## Crystals of space group I2_12_12_1 that contain tin compared by density and lattice parameter b

The table below gathers 8 crystals of space group I2_12_12_1 that contain tin and gives their density and lattice parameter b, all calculated with PBEsol in GPAW.

| crystal | density (g/cm³) | b (Å) |
|---|---|---|
| SiGeSnN4 | 5.53 | 6.9368 |
| GeSn2Pb | 6.51 | 6.4085 |
| GeSn | 5.58 | 6.1101 |
| ZnSnSbAs | 5.68 | 6.0531 |
| ZnSnBiP | 6.40 | 6.0357 |
| SiSn | 4.59 | 5.9701 |
| ZnSnAsP | 5.10 | 5.7382 |
| BeSnTeC | 5.85 | 5.1754 |

Knowing the density of a crystal here says little about its lattice parameter b, as the two do not follow each other in any clear way. SiSn has the lowest density in the table (4.59 g/cm³), and GeSn2Pb the highest (6.51 g/cm³).